### Minimum direct gap and density for a set of crystals that contain bismuth

We consider 8 crystals that contain bismuth. Their minimum direct gap and density, given in the table, are results of TM calculations carried out in VASP. The column of mean atomic masses is derived from the formulas and not from the calculations.

| crystal | minimum direct gap (eV) | density (g/cm³) | mean atomic mass (u) |
|---|---|---|---|
| BiFeO3 (R3c) | 1.15 | 8.485 | 63 |
| BiO2 (C2/c) | 1.33 | 9.438 | 80 |
| Si2Bi2O7 (Fd-3m) | 3.36 | 8.034 | 53 |
| Pb2Bi2O7 (Fd-3m) | 1.96 | 9.593 | 86 |
| LuAl2BiO6 (P4/mmm) | 3.18 | 8.679 | 53 |
| Sn2Bi2O7 (Fd-3m) | 2.98 | 8.409 | 70 |
| Ge2Bi2O7 (Fd-3m) | 3.13 | 8.439 | 61 |
| Cs2AgBiBr6 (Fm-3m) | 2.49 | 4.986 | 106 |

A larger minimum direct gap is generally accompanied by a lower mean atomic mass in this table. One exception is Cs2AgBiBr6. Its minimum direct gap of 2.49 eV exceeds the 1.15 eV of BiFeO3, while its mean atomic mass, at 106 u, is higher than that of BiFeO3, at 63 u. The largest minimum direct gap in the table belongs to Si2Bi2O7 (3.36 eV), the smallest to BiFeO3 (1.15 eV).